Table of volume per atom, elastic constant C44 and elastic constant C33 for crystals that contain yttrium

The following table contains calculated volume per atom, elastic constant C44 and elastic constant C33 for 12 crystals that contain yttrium. The calculations were done with PBE in the unnamed plane-wave code. PBE usually gives volumes slightly larger than measured, and so densities slightly too low.

```json
[
  {"crystal": "LiYTeSe", "structure": "P3m1", "volume per atom (Å³)": 26.2, "C44 (GPa)": 2.53, "C33 (GPa)": 63.1},
  {"crystal": "CaLiY6", "structure": "P-6m2", "volume per atom (Å³)": 32.3, "C44 (GPa)": 9.45, "C33 (GPa)": 60.2},
  {"crystal": "LiY6In", "structure": "P-6m2", "volume per atom (Å³)": 29.4, "C44 (GPa)": 21.40, "C33 (GPa)": 67.1},
  {"crystal": "YGaN2", "structure": "P-4m2", "volume per atom (Å³)": 15.0, "C44 (GPa)": 32.40, "C33 (GPa)": 162.1},
  {"crystal": "YTlO3", "structure": "R32", "volume per atom (Å³)": 15.0, "C44 (GPa)": 33.88, "C33 (GPa)": 151.9},
  {"crystal": "Y2ScInN4", "structure": "R-3m", "volume per atom (Å³)": 13.5, "C44 (GPa)": 83.51, "C33 (GPa)": 323.5},
  {"crystal": "Y2ScAlN4", "structure": "R-3m", "volume per atom (Å³)": 12.4, "C44 (GPa)": 108.32, "C33 (GPa)": 379.9},
  {"crystal": "YScAlN3", "structure": "P3m1", "volume per atom (Å³)": 11.5, "C44 (GPa)": 112.89, "C33 (GPa)": 411.1},
  {"crystal": "YNbBe2Si2", "structure": "P-3m1", "volume per atom (Å³)": 15.0, "C44 (GPa)": 118.88, "C33 (GPa)": 202.3},
  {"crystal": "YScAl2O6", "structure": "P-3m1", "volume per atom (Å³)": 11.3, "C44 (GPa)": 129.90, "C33 (GPa)": 277.8},
  {"crystal": "Y2Sc3N5", "structure": "I4/mmm", "volume per atom (Å³)": 12.9, "C44 (GPa)": 140.17, "C33 (GPa)": 343.1},
  {"crystal": "YSc4N5", "structure": "I4/mmm", "volume per atom (Å³)": 12.2, "C44 (GPa)": 151.13, "C33 (GPa)": 363.5}
]
```

As a rule, though with some exceptions, I find a smaller volume per atom for crystals whose elastic constant C33 is higher. The tendency does not hold for Y2ScAlN4 and YScAl2O6. The elastic constant C33 of Y2ScAlN4 is higher (379.9 GPa, against 277.8 GPa for YScAl2O6). Its volume per atom is larger (12.4 Å³, against 11.3 Å³). CaLiY6 has the largest volume per atom in the table, at 32.3 Å³, while the smallest volume per atom, 11.3 Å³, belongs to YScAl2O6. The mean volume per atom is 29.3 Å³ among the 3 crystals that contain lithium and 13.2 Å³ among the others.